We ran PBE+D3(BJ) calculations in GPAW 26.7.0 for 14 point defects in crystals that contain selenium. The table shows the resulting change in volume per atom and distance to the site's neighbours.

```json
[
  {"crystal": "W2SeS3", "crystal structure": "P-6m2", "defect": "25% Ta", "change in volume (%)": 1.605, "mean distance to neighbours (Å)": 2.4508},
  {"crystal": "W2TeSe3", "crystal structure": "Pmn2_1", "defect": "8.33% I", "change in volume (%)": 1.319, "mean distance to neighbours (Å)": 2.7968},
  {"crystal": "InSe", "crystal structure": "P-6m2", "defect": "Pb-doped, +1.5% biaxial strain in the (0001) plane, cell of 32 atoms", "change in volume (%)": 0.363, "mean distance to neighbours (Å)": 2.8614},
  {"crystal": "SnSeS", "crystal structure": "P3m1", "defect": "12.5% Nb", "change in volume (%)": -0.603, "mean distance to neighbours (Å)": 2.5650},
  {"crystal": "In4TeSe2S", "crystal structure": "P3m1", "defect": "25% As", "change in volume (%)": -0.611, "mean distance to neighbours (Å)": 2.6210},
  {"crystal": "WSe2", "crystal structure": "P6_3/mmc", "defect": "V-doped, cell of 24 atoms", "change in volume (%)": -0.674, "mean distance to neighbours (Å)": 2.4861},
  {"crystal": "Ga3InTeSe3", "crystal structure": "P3m1", "defect": "Ge-doped, cell of 32 atoms", "change in volume (%)": -0.803, "mean distance to neighbours (Å)": 2.6258},
  {"crystal": "ZrTiSe2S2", "crystal structure": "P3m1", "defect": "12.5% As, −3% biaxial strain in the (0001) plane", "change in volume (%)": -1.052, "mean distance to neighbours (Å)": 2.7229},
  {"crystal": "ZrSe2", "crystal structure": "CdI2 type", "defect": "25% Sb", "change in volume (%)": -1.126, "mean distance to neighbours (Å)": 3.0151},
  {"crystal": "TaWSe2S2", "crystal structure": "P3m1", "defect": "25% As", "change in volume (%)": -1.537, "mean distance to neighbours (Å)": 2.7886},
  {"crystal": "TaW3Se8", "crystal structure": "P-6m2", "defect": "12.5% P", "change in volume (%)": -1.703, "mean distance to neighbours (Å)": 2.4161},
  {"crystal": "In3SbSe4S2", "crystal structure": "Cm", "defect": "25% As", "change in volume (%)": -2.081, "mean distance to neighbours (Å)": 2.6879},
  {"crystal": "HfSeS", "crystal structure": "P3m1", "defect": "25% Cl", "change in volume (%)": -2.124, "mean distance to neighbours (Å)": 2.6442},
  {"crystal": "WMo3Se2S6", "crystal structure": "P3m1", "defect": "25% N", "change in volume (%)": -3.055, "mean distance to neighbours (Å)": 2.0470}
]
```

In this set, the distance to the site's neighbours does not follow the change in volume per atom in any clear way. The 6 crystals that contain tungsten have a mean distance to the site's neighbours of 2.4976 Å. For the others, the mean is 2.7179 Å. In distance to the site's neighbours, WMo3Se2S6 with 25% N sits at the bottom with 2.0470 Å. ZrSe2 with 25% Sb sits at the top with 3.0151 Å.